In this round I calculated mean nearest-neighbour distance and density for 9 crystals of space group C2/m using CP2K with PBE, and I list the values here. The column of mean atomic mass is derived from the formula of each crystal rather than calculated.

```
crystal	mean atomic mass (u)	mean nearest-neighbour distance (Å)	density (g/cm³)
Si3Ge	39.22	2.38	3.072
Sc2AlN3	26.49	2.14	4.153
SiGe3	61.49	2.43	4.439
NaLaSn2O6	49.53	2.08	4.482
Al4Cu3	42.65	2.47	4.657
MgZn2Cd2Te5	101.79	2.91	6.271
Te	127.60	3.10	6.400
ZrHfTi2N4	52.68	2.18	8.138
BaHgPb	181.71	3.26	8.663
```

BaHgPb comes out with the largest mean nearest-neighbour distance in the table, 3.26 Å, while the smallest mean nearest-neighbour distance, 2.08 Å, belongs to NaLaSn2O6. Broadly, a crystal with a larger mean nearest-neighbour distance also has a higher mean atomic mass in these results. I note an exception in Si3Ge compared with NaLaSn2O6: its mean nearest-neighbour distance is larger (2.38 Å versus 2.08 Å), while its mean atomic mass is lower (39.22 u versus 49.53 u).